Calculation of minimum optical phonon frequency and mean nearest-neighbour distance for crystals that contain lead

The minimum optical phonon frequency and mean nearest-neighbour distance of 14 crystals that contain lead were obtained from LDA calculations performed with SIESTA 5.4.2 and are collected in the table.

| crystal | structure | min. optical phonon at Γ (cm⁻¹) | mean nearest-neighbour distance (Å) |
|---|---|---|---|
| SiPbC2 | P-4m2 | 194.7 | 2.0046 |
| SnPbC2 | P-4m2 | 105.7 | 2.2090 |
| CdPbS2 | R-3m | 75.6 | 2.7550 |
| MgPbSeC | R3m | 75.4 | 2.3170 |
| CdPbSe2 | R-3m | 69.0 | 2.8650 |
| CdPbTe2 | R-3m | 65.6 | 3.0475 |
| GePbAs2 | I-42d | 34.6 | 2.5715 |
| Pb2SeS | Amm2 | 31.8 | 2.7838 |
| LiGePb | P6_3/mmc | 17.9 | 2.9267 |
| Pb3Sb | Pm | 12.5 | 3.2399 |
| Pb2NCl | P-4m2 | -70.7 | 2.4881 |
| ZnPbS2 | P-6m2 | -106.6 | 2.6519 |
| Pb3SbN | Pm-3m | -149.3 | 2.7176 |
| Ba2TiPbO6 | P4/mmm | -279.8 | 2.1618 |

From the values obtained, no clear connection between the mean nearest-neighbour distance and the minimum optical phonon frequency is found. Although CdPbS2 and Pb3SbN have almost equal mean nearest-neighbour distances (2.7550 Å and 2.7176 Å), a clear difference in the minimum optical phonon frequency is found, with 75.6 cm⁻¹ against -149.3 cm⁻¹. By convention, imaginary frequencies are listed in the table with a negative sign, and a structure for which they appear is not stable in this form.